## Effective electron mass and band gap of crystals of four elements

Calculations with r2SCAN+rVV10 in VASP 6.6.1 give the effective electron mass and band gap shown here. The set holds 9 crystals of four elements. Each crystal structure was first relaxed with rev-vdW-DF2, then used in these calculations. Mean atomic mass needs no calculation. The formula alone gives it.

| crystal | structure | electron mass (mₑ) | mean atomic mass (u) | band gap (eV) |
|---|---|---|---|---|
| Pb4TeSe2S | Pm | 0.15 | 143.3 | 0.3 |
| SnBiSbTe4 | P2_1/m | 0.13 | 137.1 | 0.4 |
| Ge3SnTe2Se2 | Pm | 0.24 | 93.7 | 0.4 |
| GaB3As2N2 | Pmm2 | 0.46 | 35.0 | 0.5 |
| FeC2N2O2 | C2/m | 2.46 | 20.0 | 0.6 |
| PtSnP2Se6 | C2 | 0.54 | 85.0 | 0.7 |
| Sr2Pb2SO3 | Fmm2 | 0.35 | 83.7 | 0.8 |
| AlB3P2N2 | P3m1 | 0.34 | 18.7 | 0.9 |
| ScTaPb2O6 | Pmm2 | 0.33 | 73.6 | 2.9 |

Effective electron mass spans from 0.13 mₑ for SnBiSbTe4 to 2.46 mₑ for FeC2N2O2. So FeC2N2O2 has the largest effective electron mass and SnBiSbTe4 the smallest effective electron mass. Look at mean atomic mass and effective electron mass side by side. A higher mean atomic mass usually comes with a smaller effective electron mass. Not every crystal fits. PtSnP2Se6 has a higher mean atomic mass than AlB3P2N2 (85.0 u against 18.7 u), but a larger effective electron mass (0.54 mₑ against 0.34 mₑ).